# Worked example: density of states near the Fermi level and net spin moment per atom of crystals that contain copper

Let us work through a set of 12 crystals that contain copper. Their density of states near the Fermi level and net spin moment per atom were calculated with FLEUR at the WC level and are listed below. Keep in mind that the geometries come from an earlier relaxation with PBE. Unlike the other columns, the mean atomic mass was not calculated with the method above but worked out from the formula.

| crystal | structure | mean atomic mass (u) | DOS within 0.2 eV of the Fermi level (states/eV per atom) | net moment per atom (μB) |
|---|---|---|---|---|
| MgCu4O5 | R-3m | 35.8 | 0.78 | 0.000 |
| Al2CoCu | P4/mmm | 44.1 | 0.40 | 0.108 |
| La2CuSnO6 | R-3 | 55.6 | 0.50 | 0.000 |
| Fe4Ni2Cu | R-3m | 57.8 | 1.05 | 1.708 |
| Co3Ni4Cu | P2/m | 59.4 | 1.27 | 0.928 |
| MnNi4Cu3 | I4/mmm | 60.0 | 0.96 | 0.580 |
| Co2Cu | I4/mmm | 60.5 | 0.96 | 1.050 |
| Co5Cu3 | Pmm2 | 60.7 | 0.95 | 1.006 |
| CoNiCu2 | Pmm2 | 61.2 | 0.91 | 0.488 |
| Co2CuAg | P-6m2 | 72.3 | 1.03 | 0.856 |
| MnCoCuPb | F-43m | 96.2 | 0.88 | 1.107 |
| CoCuRePb | F-43m | 129.0 | 0.88 | 0.633 |

Reading down the density of states near the Fermi level column, Co3Ni4Cu has the highest value at 1.27 states/eV per atom, and Al2CoCu has the lowest at 0.40 states/eV per atom. In most rows, the net spin moment per atom is larger when the density of states near the Fermi level is higher. This is a tendency rather than a strict rule. A departure from this is found for MnNi4Cu3 and MnCoCuPb. Although the density of states near the Fermi level of MnNi4Cu3 is higher (0.96 states/eV per atom versus 0.88 states/eV per atom), its net spin moment per atom is smaller (0.580 μB versus 1.107 μB). Splitting the table helps here. The 4 crystals that contain nickel average 1.05 states/eV per atom in density of states near the Fermi level, while the rest average 0.80 states/eV per atom.